Effective electron mass and minimum direct gap for a set of crystals that contain tellurium

For 6 crystals that contain tellurium, we calculated the effective electron mass and minimum direct gap using LDA (VWN) as implemented in FLEUR, and the results are collected here. Before the calculations, the structures were relaxed using rev-vdW-DF2. The mean atomic mass is not a calculated result but follows directly from the formula.

```
crystal,structure,mean atomic mass (u),electron mass (mₑ),minimum direct gap (eV)
GeBi4Te7,P-3m1,150.15,0.105,0.356
Sc2Ge2Te5,P-3m1,97.02,0.491,0.800
Sc4GeTe7,P-3m1,95.47,0.596,0.958
WTe2,P6_3/mmc,146.35,0.420,0.980
MoTeSe,P6_3mc,100.84,0.529,1.230
LaTeCl,P6_3mc,100.65,1.353,2.236
```

The effective electron mass is largest for LaTeCl (1.353 mₑ) and smallest for GeBi4Te7 (0.105 mₑ). Crystals with a larger effective electron mass tend to have a larger minimum direct gap as well. Sc2Ge2Te5 and WTe2 go against this trend: Sc2Ge2Te5 has the larger effective electron mass of the two (0.491 mₑ against 0.420 mₑ), yet its minimum direct gap is smaller (0.800 eV against 0.980 eV). The mean effective electron mass comes to 0.397 mₑ across the 3 crystals that contain germanium, and to 0.767 mₑ across the others.